Crystals of two elements and their calculated elastic constant C44, elastic constant C11 and formation energy

The following table reports calculated elastic constant C44, elastic constant C11 and formation energy for 7 crystals of two elements. The calculations were made with vdW-DF-C09, and SIESTA was used throughout.

| crystal | structure | C44 (GPa) | C11 (GPa) | formation energy (eV/atom) |
|---|---|---|---|---|
| WO3 | ReO3 type | 66 | 664.41 | -2.296 |
| CdAg | CsCl type | 68 | 109.89 | -0.093 |
| LaCu | CsCl type | 17 | 68.93 | 0.002 |
| TiO2 | Pa-3 | 100 | 439.42 | -3.298 |
| LaZn | CsCl type | 48 | 83.20 | -0.292 |
| Mg3P2 | P-3m1 | 35 | 117.97 | -0.663 |
| LaAg | CsCl type | 27 | 72.54 | -0.164 |

At the upper end of the range in elastic constant C44 stands TiO2, with 100 GPa. At the lower end stands LaCu, with 17 GPa. A tendency is apparent: the elastic constant C44 is mostly higher in those crystals where the elastic constant C11 is higher. Compare WO3 and CdAg: the elastic constant C11 is higher for WO3 (664.41 GPa against 109.89 GPa), whereas the elastic constant C44 of WO3 is lower (66 GPa against 68 GPa). This does not follow the tendency. A mean elastic constant C44 of 31 GPa is found for the 3 crystals that contain lanthanum, and one of 67 GPa for all other crystals in the table.